### Calculated bulk modulus and volume per atom for crystals of space group Pmm2

What follows is a table of bulk modulus and volume per atom for 14 crystals of space group Pmm2, computed with MACE-MPA-0 in MACE.

\begin{tabular}{lrr}
\hline
crystal & bulk modulus (GPa) & volume per atom (Å³) \\
\hline
Al3BSb2As2 & 67.86 & 23.680 \\
TaBe2SbAs4 & 78.97 & 22.260 \\
GaIn5N6 & 119.00 & 15.354 \\
GeSnPb3C3 & 79.13 & 20.704 \\
TaWMo2P4 & 242.55 & 14.457 \\
TaNb3AsP3 & 202.85 & 16.002 \\
Sr2ZrHfO6 & 141.76 & 14.567 \\
Ti2AgPd & 129.66 & 16.309 \\
Zn5Pt3 & 132.96 & 14.738 \\
TaCo8NiMo2 & 230.87 & 11.794 \\
PdPtS2 & 107.65 & 19.201 \\
PtIrRuW & 347.62 & 14.759 \\
Co2Ni6Pd3Pt & 195.63 & 12.582 \\
Co6NiRh & 205.61 & 11.444 \\
\hline
\end{tabular}

Of all entries, PtIrRuW shows the highest bulk modulus, 347.62 GPa, and Al3BSb2As2 the lowest, 67.86 GPa. By and large, the volume per atom is smaller for crystals whose bulk modulus is higher. PtIrRuW goes against this: its bulk modulus is higher than that of Co2Ni6Pd3Pt (347.62 GPa against 195.63 GPa), yet its volume per atom is larger, 14.759 Å³ against 12.582 Å³.